Selected crystals with the cubic perovskite structure and their calculated effective hole mass and minimum direct gap

Calculations with LDA (VWN) in FLEUR provided the effective hole mass and minimum direct gap of the 9 crystals with the cubic perovskite structure collected in the following table. Prior to these calculations, the structures were relaxed with PBEsol. Unlike the other quantities, the mean atomic mass is determined by the formula alone and was not calculated.

| crystal | hole mass (mₑ) | mean atomic mass (u) | minimum direct gap (eV) |
|---|---|---|---|
| YBO3 | 0.737 | 30 | 3.782 |
| CsPbI3 | 0.114 | 144 | 1.176 |
| CsGeBr3 | 0.036 | 89 | 0.362 |
| CsPbBr3 | 0.134 | 116 | 1.395 |
| TlPbI3 | 0.097 | 158 | 1.065 |
| PbTiO3 | 0.415 | 61 | 1.552 |
| YAlO3 | 0.795 | 33 | 3.388 |
| CaLiH3 | 0.238 | 10 | 2.059 |
| CsPbCl3 | 0.175 | 89 | 1.776 |

The largest effective hole mass in the table belongs to YAlO3, with 0.795 mₑ. The smallest effective hole mass is that of CsGeBr3, with 0.036 mₑ. Crystals with a larger effective hole mass generally have a larger minimum direct gap as well, although the relation is not strict. PbTiO3 and CaLiH3 do not follow the tendency. The effective hole mass is 0.415 mₑ for PbTiO3 and 0.238 mₑ for CaLiH3, so larger for PbTiO3, while the minimum direct gap of PbTiO3 (1.552 eV) is smaller than that of CaLiH3 (2.059 eV). Descending one group of the periodic table in a single element gives the series CsPbCl3 0.175 mₑ, CsPbBr3 0.134 mₑ, CsPbI3 0.114 mₑ, along which the effective hole mass decreases throughout.